Below you'll find maximum atomic spin moment, longitudinal speed of sound and mean nearest-neighbour distance for 12 crystals that contain platinum. These are calculated values. I used the unnamed code with r2SCAN.

\begin{tabular}{lrrr}
\hline
crystal & max. spin moment of an atom (μB) & longitudinal speed of sound (km/s) & mean nearest-neighbour distance (Å) \\
\hline
Co3Ni2Pt (I4\_1/amd) & 2.0 & 5.604 & 2.478 \\
Co2Ni4Pt3 (C2/m) & 2.1 & 5.066 & 2.521 \\
TiPtSi (half-Heusler) & 0.2 & 5.633 & 2.541 \\
FeCoNi4Pt3 (Cm) & 3.3 & 5.008 & 2.543 \\
Fe2Ni4Pt3 (C2/m) & 3.3 & 4.821 & 2.558 \\
Al2Ni3Pt3 (Fmmm) & 0.6 & 5.289 & 2.605 \\
MnPtSb (half-Heusler) & 4.1 & 4.003 & 2.690 \\
CoPt3 (Cu3Au type) & 2.3 & 4.505 & 2.737 \\
Cr2Pd3Pt5 (Pm) & 3.3 & 4.335 & 2.742 \\
Cr2Pd3Pt3 (Fmmm) & 3.3 & 4.592 & 2.748 \\
CrPt4 (I4/m) & 3.2 & 4.216 & 2.757 \\
MnFePt6 (Fm-3m) & 4.1 & 4.428 & 2.757 \\
\hline
\end{tabular}

There is a rough inverse trend. A higher longitudinal speed of sound mostly comes with a smaller mean nearest-neighbour distance. It doesn't hold for every pair. Cr2Pd3Pt3 has a longitudinal speed of sound of 4.592 km/s and MnPtSb one of 4.003 km/s. Still, the mean nearest-neighbour distance of Cr2Pd3Pt3 (2.748 Å) is larger than that of MnPtSb (2.690 Å). TiPtSi has the highest longitudinal speed of sound, at 5.633 km/s. MnPtSb has the lowest, at 4.003 km/s.